For 9 films that contain strontium, the work function and surface energy given below were calculated with PBE using VASP.

| crystal | crystal structure | film | work function (eV) | surface energy (J/m²) |
|---|---|---|---|---|
| Sr2NiWO6(100) | I4/m | 8.4 Å | 5.0 | 1.02 |
| SrRh2Ge2(101) | I4/mmm | 11.8 Å | 4.3 | 1.23 |
| SrCoAgAs2(100) | P4/nmm | 6.5 Å | 3.8 | 0.83 |
| SrZn2Si2(010) | Imm2 | 6.6 Å | 3.7 | 0.64 |
| SrAlGe(11-20) | P-6m2 | 4.3 Å | 3.4 | 0.81 |
| SrSi(001) | Cmcm | 10.1 Å | 2.9 | 0.62 |
| Sr4As2O(100) | I4/mmm | 12.2 Å | 2.8 | 0.72 |
| SrMg(110) | CsCl type | 14.8 Å | 2.8 | 0.49 |
| Sr2N(11-20) | R-3m | 3.9 Å | 1.8 | 0.39 |

Comparing any two crystals, the one with the higher surface energy usually has the larger work function too. Sr4As2O(100) and SrSi(001) go against this tendency: Sr4As2O(100) has the higher surface energy (0.72 J/m² against 0.62 J/m²), yet its work function, 2.8 eV, is smaller than that of SrSi(001), 2.9 eV.